**Calculated values of elastic constant C12, longitudinal speed of sound, lattice parameter a and maximum zone-centre phonon frequency without LO shift across crystals of space group Im-3m that contain nickel**

The data set covers 12 crystals of space group Im-3m that contain nickel. For each of them the elastic constant C12, longitudinal speed of sound, lattice parameter a and maximum zone-centre phonon frequency without LO shift were calculated in UPET with PET-OMat-S, and the results are listed in the table.

| crystal | C12 (GPa) | longitudinal speed of sound (km/s) | a (Å) | max. phonon at Γ, no LO shift (cm⁻¹) |
|---|---|---|---|---|
| Ti4Co3Ni | 137 | 5.51 | 5.969 | 277 |
| TiAl3Ni4 | 133 | 6.27 | 5.839 | 336 |
| Al3Ni4Sn | 130 | 5.70 | 5.923 | 307 |
| Al3InNi4 | 130 | 5.77 | 5.922 | 307 |
| Hf4Ni7Ge6 | 125 | 4.70 | 7.896 | 257 |
| GaNi4Ge3 | 123 | 4.15 | 5.903 | 209 |
| Hf4Co3Ni | 120 | 4.07 | 6.315 | 161 |
| Zr4Ni7Ge6 | 118 | 5.39 | 7.937 | 261 |
| InNi4Ge3 | 116 | 4.05 | 6.040 | 229 |
| Ti4Ni7Ge6 | 115 | 5.55 | 7.715 | 279 |
| NiAu4 | 104 | 3.20 | 5.794 | 261 |
| Zn4Ni | 51 | 4.32 | 5.541 | 291 |

The longitudinal speeds of sound and maximum zone-centre phonon frequencies without LO shift in the table broadly rise together, so that a crystal with a higher longitudinal speed of sound usually also has a higher maximum zone-centre phonon frequency without LO shift. An example that runs the other way is GaNi4Ge3, whose longitudinal speed of sound of 4.15 km/s is higher than the 3.20 km/s of NiAu4, while its maximum zone-centre phonon frequency without LO shift, 209 cm⁻¹, is lower than the 261 cm⁻¹ found for NiAu4. A further exception is Ti4Co3Ni, which has a higher longitudinal speed of sound than Zn4Ni (5.51 km/s against 4.32 km/s), yet its maximum zone-centre phonon frequency without LO shift, at 277 cm⁻¹, is lower than that of Zn4Ni, which is 291 cm⁻¹. Taken together, the 3 crystals in the table that contain aluminium reach a mean maximum zone-centre phonon frequency without LO shift of 317 cm⁻¹, while the others average 247 cm⁻¹. Of all entries, TiAl3Ni4 has the highest maximum zone-centre phonon frequency without LO shift, at 336 cm⁻¹, while Hf4Co3Ni has the lowest maximum zone-centre phonon frequency without LO shift, at 161 cm⁻¹.